# The defect formation energy and gap between filled and empty levels of point defects in crystals that contain tin

The defect formation energy and gap between filled and empty levels of 13 point defects in crystals that contain tin are listed below. They were computed with VASP 6.6.1, using r2SCAN.

```
crystal      crystal structure                                                       defect  defect formation energy (eV)  gap between filled and empty levels (eV)
HfGe2SnO8                  I-4                   Ge vacancy (site 1 of 2), cell of 23 atoms                        10.646                                      1.36
Si2GeSnO8                 Cmm2    O vacancy (next to 1 Ge, 1 Si and 1 Sn), cell of 23 atoms                         4.908                                      2.43
GeSn3O8                   Pmmm                    O vacancy (site 3 of 4), cell of 23 atoms                         4.611                                      1.17
SnO2                      Pbcn                                  O vacancy, cell of 47 atoms                         4.436                                      1.61
Si7Sn                    P-43m                                 Sn vacancy, cell of 63 atoms                         3.419                                      0.00
Cd3Cu2Sn3O8                 C2          O vacancy (next to 1 Cu and 1 Sn), cell of 31 atoms                         3.300                                      0.58
Ge7Sn                   Pmn2_1                   Ge vacancy (site 6 of 7), cell of 31 atoms                         2.332                                      0.00
Sn3PbTe4                  Cmmm            Te-on-Sn antisite (site 1 of 2), cell of 32 atoms                         1.684                                      0.00
Hf3SnSe2S6                   –                          Se vacancy, sheet, cell of 35 atoms                         1.451                                      0.86
CdSnAs2                  I-42d                          As-on-Sn antisite, cell of 32 atoms                         1.268                                      0.00
Sn4PbTe5                I4/mmm                   Sn vacancy (site 2 of 2), cell of 29 atoms                         1.081                                      0.00
Si2Ge3Sn                  P3m1            Sn-on-Ge antisite (site 1 of 6), cell of 48 atoms                         0.242                                      0.00
Ge3Sn                       Cm  Ge-on-Sn antisite (next to 3 Ge and 1 Sn), cell of 24 atoms                        −0.248                                      0.00
```

The defect formation energy of the Ge vacancy in HfGe2SnO8 is 10.646 eV, the highest in the table. The defect formation energy of the Ge-on-Sn antisite in Ge3Sn is −0.248 eV, the lowest. The gap between filled and empty levels and the defect formation energy tend to rise together. Where the gap between filled and empty levels is larger, the defect formation energy is mostly higher too. Compare the Se vacancy in Hf3SnSe2S6 with the Sn vacancy in Si7Sn. The gap between filled and empty levels is larger for the Se vacancy in Hf3SnSe2S6 (0.86 eV) than for the Sn vacancy in Si7Sn (0.00 eV). Still, the defect formation energy of the Se vacancy in Hf3SnSe2S6 is lower, at 1.451 eV against 3.419 eV. If only the 5 crystals that contain oxygen are counted, the mean defect formation energy is 5.580 eV. The other crystals give a mean of 1.404 eV. The defects are neutral. Their energies are for atoms exchanged with the pure elements.